Exercise: band gap, electron affinity and mean nearest-neighbour distance across films with (11-20) faces

Using Quantum ESPRESSO 7.5 with PBE, band gap, electron affinity and mean nearest-neighbour distance were computed for 9 films with (11-20) faces, and these values make up the table below.

| crystal | crystal structure | film | band gap (eV) | electron affinity (eV) | mean nearest-neighbour distance (Å) |
|---|---|---|---|---|---|
| SiPb(11-20) | wurtzite | 8.8 Å | 0.334 | 4.27 | 2.697 |
| Sn5Se3S2(11-20) | R-3m | 6.3 Å | 0.407 | 4.09 | 2.696 |
| InAlN2(11-20) | P3m1 | 5.0 Å | 0.666 | 4.43 | 1.915 |
| Y4CdAs4S(11-20) | R3m | 6.8 Å | 0.760 | 3.38 | 2.684 |
| Ga2AsP(11-20) | P3m1 | 5.9 Å | 0.957 | 4.48 | 2.385 |
| NaBiSeS(11-20) | R3m | 8.3 Å | 1.746 | 3.13 | 2.675 |
| HfAl2PbO6(11-20) | P-3m1 | 3.5 Å | 2.670 | 2.59 | 1.906 |
| CsGeCl3(11-20) | R3m | 7.7 Å | 3.236 | 2.72 | 2.603 |
| LiTaO3(11-20) | R-3 | 5.3 Å | 4.006 | 3.00 | 1.913 |

As a rule, though not without exceptions, a larger mean nearest-neighbour distance goes with a smaller band gap in this table. Compare NaBiSeS(11-20) with InAlN2(11-20). With 2.675 Å against 1.915 Å, NaBiSeS(11-20) has the larger mean nearest-neighbour distance, and still its band gap is larger: 1.746 eV against 0.666 eV. The mean nearest-neighbour distance ranges from 1.906 Å for HfAl2PbO6(11-20) up to 2.697 Å for SiPb(11-20).